# Films that contain oxygen: ionisation energy, minimum direct gap and electron affinity

All values in the table are calculated results: the ionisation energy, minimum direct gap and electron affinity of 10 films that contain oxygen, obtained with PBEsol+D3(BJ) in GPAW. All crystal structures come from an earlier relaxation with r2SCAN.

```
crystal,crystal structure,film,ionisation energy (eV),minimum direct gap (eV),electron affinity (eV)
Cs2O(11-20),R-3m,18.6 Å,2.23,0.92,1.38
NaNO2(010),Imm2,10.8 Å,6.26,1.99,4.33
SnSiO4(100),P-42_1m,9.1 Å,7.35,2.04,5.30
GeO2(100),rutile,8.9 Å,8.22,2.14,6.08
NaIO4(001),I4_1/a,11.7 Å,8.18,2.41,5.76
MgZnO2(001),I4_1/amd,10.6 Å,4.51,2.84,3.10
Na2Be2O3(001),P2_1/c,12.3 Å,4.65,3.11,1.55
SiO2(0001),P3_221,5.5 Å,8.26,3.74,4.63
Li2SiO3(110),Cmc2_1,4.7 Å,5.57,3.93,1.64
Al2O3(100),C2/m,11.5 Å,6.93,4.60,2.46
```

Looking at the minimum direct gap, the two ends are Al2O3(100) (4.60 eV) and Cs2O(11-20) (0.92 eV). Comparing the minimum direct gap with the ionisation energy does not show a clear pattern for these crystals.